## Table of volume per atom and density for crystals that contain antimony

The table lists volume per atom and density for 13 crystals that contain antimony, calculated with optB88-vdW in CP2K. Mean atomic mass: obtained from the formula, not computed.

```
crystal             volume per atom (Å³)  density (g/cm³)  mean atomic mass (u)
Au2PbSb2 (Cmcm)                     33.1             8.48                 168.9
Bi3Sb (Cm)                          37.1             8.37                 187.2
Ga4Bi3Sb (P-43m)                    33.1             6.44                 128.4
Ge2BiSb3Te8 (R3m)                   33.5             6.16                 124.3
Ge2SbAsTe5 (P3m1)                   30.4             5.96                 108.9
SrCu2Sb2 (P-3m1)                    25.7             5.92                  91.6
InSb (zinc blende)                  37.0             5.31                 118.3
Zn2SiGeSb4 (I-4)                    29.5             5.05                  89.8
AlGa4Sb5 (Imm2)                     30.5             4.97                  91.5
In7Sb2P5 (R3m)                      29.5             4.83                  85.9
AlGa5SbAs5 (P3m1)                   25.1             4.81                  72.7
AlSb (zinc blende)                  30.3             4.07                  74.4
SrMg2Sb2 (P-3m1)                    31.1             4.06                  76.0
```

The table shows a tendency for the mean atomic mass to be higher in crystals whose density is higher. Against the trend, AlGa5SbAs5, although its density (4.81 g/cm³) is higher than that of SrMg2Sb2 (4.06 g/cm³), has a mean atomic mass of 72.7 u, which is lower than the 76.0 u of SrMg2Sb2. Although the atoms of SrMg2Sb2 are heavier than those of AlGa5SbAs5, SrMg2Sb2 has the lower density, because its volume per atom of 31.1 Å³ exceeds the 25.1 Å³ of AlGa5SbAs5.